### Ionisation energy, band gap and electron affinity of films with (10-10) faces that contain arsenic, calculated values

The table lists the ionisation energy, band gap and electron affinity of 6 films with (10-10) faces that contain arsenic, calculated with PBE in GPAW.

| crystal | crystal structure | film | ionisation energy (eV) | band gap (eV) | electron affinity (eV) |
|---|---|---|---|---|---|
| B6As2PN3(10-10) | P31m | 13.4 Å | 4.21 | 0.3 | 3.938 |
| InAs(10-10) | wurtzite | 11.3 Å | 4.88 | 0.5 | 4.349 |
| CaLiAs(10-10) | P-62m | 6.2 Å | 3.11 | 0.5 | 2.560 |
| GaAs(10-10) | wurtzite | 10.5 Å | 4.93 | 0.9 | 4.056 |
| Al6As5P(10-10) | P31m | 6.0 Å | 5.49 | 1.0 | 4.457 |
| AlAs(10-10) | wurtzite | 3.5 Å | 5.62 | 2.4 | 3.240 |

AlAs(10-10) has the highest ionisation energy in the table, and CaLiAs(10-10) has the lowest ionisation energy. A larger band gap is, in most cases, accompanied by a higher ionisation energy. CaLiAs(10-10) departs from this trend. Its band gap is larger than that of B6As2PN3(10-10) (0.5 eV against 0.3 eV), yet its ionisation energy is lower (3.11 eV against 4.21 eV).